**The band gaps of crystals that contain aluminium**

The following table holds results for 7 crystals that contain aluminium, namely their band gaps. These were computed with PBE+D3(BJ) in Quantum ESPRESSO. The crystal structures used here were relaxed beforehand with PBE. The mean atomic mass in the table is not a result of the calculations. It follows directly from the chemical formula.

```
crystal      structure  mean atomic mass (u)  band gap (eV)
Al3Ga2As3P2        R3m                    51          1.023
AlInB4N6            Cm                    22          0.000
AlGa3InSb5        Imm2                    96          0.000
GaAlP2           P-4m2                    40          1.630
BaSrAl8           Cmmm                    44          0.000
AlInCdO4           R3m                    45          0.939
Al2InN3           Immm                    35          2.341
```

The values in the table do not show any clear tendency linking the band gap with the mean atomic mass.